For this table we took 13 crystals of space group P6_3/mmc and ran PBE calculations in GPAW 26.7.0 to get their densities of states near the Fermi level. All the crystal structures had been relaxed beforehand with PBEsol, and those were the structures the calculations used. Unlike the other columns, the mean atomic mass needed no calculation, since the formula fixed it.

```json
[
  {"crystal": "Sn", "DOS within 0.2 eV of the Fermi level (states/eV per atom)": 0.0, "mean atomic mass (u)": 119},
  {"crystal": "SrCuP", "DOS within 0.2 eV of the Fermi level (states/eV per atom)": 0.1, "mean atomic mass (u)": 61},
  {"crystal": "Mg3Sn", "DOS within 0.2 eV of the Fermi level (states/eV per atom)": 0.5, "mean atomic mass (u)": 48},
  {"crystal": "Co2Si", "DOS within 0.2 eV of the Fermi level (states/eV per atom)": 0.9, "mean atomic mass (u)": 49},
  {"crystal": "Pt2Si", "DOS within 0.2 eV of the Fermi level (states/eV per atom)": 0.4, "mean atomic mass (u)": 139},
  {"crystal": "BaZrTe3", "DOS within 0.2 eV of the Fermi level (states/eV per atom)": 0.4, "mean atomic mass (u)": 122},
  {"crystal": "Ir3Mo", "DOS within 0.2 eV of the Fermi level (states/eV per atom)": 0.6, "mean atomic mass (u)": 168},
  {"crystal": "ScHfSi", "DOS within 0.2 eV of the Fermi level (states/eV per atom)": 1.0, "mean atomic mass (u)": 84},
  {"crystal": "RbAuTe2", "DOS within 0.2 eV of the Fermi level (states/eV per atom)": 1.0, "mean atomic mass (u)": 134},
  {"crystal": "GaGeN2", "DOS within 0.2 eV of the Fermi level (states/eV per atom)": 0.3, "mean atomic mass (u)": 43},
  {"crystal": "Pt2Si3", "DOS within 0.2 eV of the Fermi level (states/eV per atom)": 0.3, "mean atomic mass (u)": 95},
  {"crystal": "Li2AuP", "DOS within 0.2 eV of the Fermi level (states/eV per atom)": 0.1, "mean atomic mass (u)": 60},
  {"crystal": "Ru2Si", "DOS within 0.2 eV of the Fermi level (states/eV per atom)": 1.3, "mean atomic mass (u)": 77}
]
```

The mean atomic masses and densities of states near the Fermi level in the table did not line up in any clear way. The highest density of states near the Fermi level in the table belonged to Ru2Si (1.3 states/eV per atom), and the lowest density of states near the Fermi level belonged to Sn (0.0 states/eV per atom).